## A table of crystals of space group P2_1/m and their minimum direct gaps

Quantum ESPRESSO was used to compute the minimum direct gaps of 8 crystals of space group P2_1/m with LDA. The table collects the results. The crystal structures were relaxed beforehand with a different method, PBE+D3(BJ). The mean atomic mass is bookkeeping. It follows from the formula of each crystal.

| crystal | minimum direct gap (eV) | mean atomic mass (u) |
|---|---|---|
| LiHO | 4.6 | 8.0 |
| NaHO | 3.2 | 13.3 |
| RbHO | 3.0 | 34.2 |
| ZrS3 | 1.0 | 46.9 |
| Mo2SeS3 | 1.2 | 61.2 |
| CdSnO2 | 1.0 | 65.8 |
| HfS3 | 1.0 | 68.7 |
| SnSeS | 0.7 | 76.6 |

Crystals with a larger minimum direct gap mostly have a lower mean atomic mass. The rule is not strict, though. The tendency does not hold for Mo2SeS3 and ZrS3. With 1.2 eV against 1.0 eV, Mo2SeS3 has the larger minimum direct gap, but with 61.2 u against 46.9 u, its mean atomic mass is higher.